Using the unnamed code with PBEsol, the maximum atomic spin moment and change in volume per atom were calculated for 9 point defects in crystals that contain manganese, and the table below gives the values.

```
crystal     crystal structure                      defect  max. spin moment of an atom (μB)  change in volume (%)
Mn2Ge                P6_3/mmc  Si-doped, cell of 36 atoms                             2.142                -0.613
LiMnAs                 P4/nmm  Zn-doped, cell of 24 atoms                             3.305                -0.556
Mn3AlIr4                Im-3m  Si-doped, cell of 32 atoms                             3.452                -0.185
MnCo2Sn               Heusler  Fe-doped, cell of 32 atoms                             3.140                -0.129
MgMnMo2N4               P-3m1  Cu-doped, cell of 32 atoms                             1.809                -0.074
MnFeNi4Pd2                 Pm                      25% Pt                             3.549                 0.308
V2Mn2O7                  C2/m  Zr-doped, cell of 33 atoms                             3.610                 2.284
NbMnC                    Pnc2   P-doped, cell of 24 atoms                             1.859                 4.679
MnB2                   P6/mmm  Se-doped, cell of 24 atoms                             2.080                 9.439
```

Judging from these values, change in volume per atom and maximum atomic spin moment are not related in any evident manner. Zr-doped V2Mn2O7 has the largest maximum atomic spin moment in the table, 3.610 μB, and Cu-doped MgMnMo2N4 the smallest maximum atomic spin moment, 1.809 μB.